For 15 crystals of three elements, I calculated the maximum atomic spin moment and degree of spin polarisation near the Fermi level with LDA in PySCF. The results are in the table below. Before these calculations, the structures were relaxed with PBEsol.

| crystal | structure | max. spin moment of an atom (μB) | degree of spin polarisation (%) |
|---|---|---|---|
| BiFeO3 | R3c | 3.095 | 52 |
| GdIn5Rh | P4/mmm | 7.200 | 3 |
| SmRuSi | P4/nmm | 6.183 | 87 |
| TbGaAs | P-6m2 | 6.424 | 75 |
| Li2CoSe2 | P-4m2 | 2.157 | 49 |
| EuPdSb | P6_3/mmc | 6.891 | 18 |
| Zn2Cr3Au | P-3m1 | 3.529 | 29 |
| Mn3GaC | Pm-3m | 1.478 | 40 |
| EuAuSb | P6_3/mmc | 6.997 | 67 |
| Sm2TeS2 | P-3m1 | 5.619 | 75 |
| Li2VSe2 | P-4m2 | 3.001 | 93 |
| TbYGa4 | P6/mmm | 6.542 | 46 |
| FeCoPt2 | Pmmm | 3.035 | 60 |
| Zn2Fe3Au | P-3m1 | 2.560 | 45 |
| TbCdAs | P-6m2 | 6.298 | 77 |

Across these crystals, the degree of spin polarisation near the Fermi level and the maximum atomic spin moment vary without any clear relation to each other. In the table, Li2VSe2 has the highest degree of spin polarisation near the Fermi level and GdIn5Rh the lowest degree of spin polarisation near the Fermi level, with values of 93 % and 3 % respectively.